Density, volume per atom and band gap for a set of crystals of space group I-42m that contain oxygen

Using VASP with PBE, I obtained density, volume per atom and band gap for 8 crystals of space group I-42m that contain oxygen. These are listed in the table.

| crystal | density (g/cm³) | volume per atom (Å³) | band gap (eV) |
|---|---|---|---|
| KLaTi2O6 | 5.1 | 12.1 | 1.91 |
| La2CrO6 | 4.9 | 16.0 | 2.31 |
| LaSc2TiO6 | 5.0 | 12.4 | 0.00 |
| LiLaTi2O6 | 4.9 | 11.5 | 2.08 |
| Cu2HgSnO4 | 7.2 | 14.7 | 0.00 |
| NaLaTi2O6 | 5.0 | 11.8 | 2.05 |
| LiAg2AsO4 | 5.4 | 13.8 | 0.00 |
| Cu2GeO4 | 5.1 | 12.3 | 0.00 |

Crystals with a higher density mostly have a smaller band gap. An exception is KLaTi2O6: its density (5.1 g/cm³) is higher than that of LaSc2TiO6 (5.0 g/cm³), yet its band gap (1.91 eV) is larger than that of LaSc2TiO6 (0.00 eV). Down the group, the band gap drops from one member to the next: LiLaTi2O6 2.08 eV, NaLaTi2O6 2.05 eV, KLaTi2O6 1.91 eV. The 5 crystals that contain lanthanum have a mean band gap of 1.67 eV. The others have a mean of 0.00 eV. Measured band gaps are usually larger than those calculated with PBE.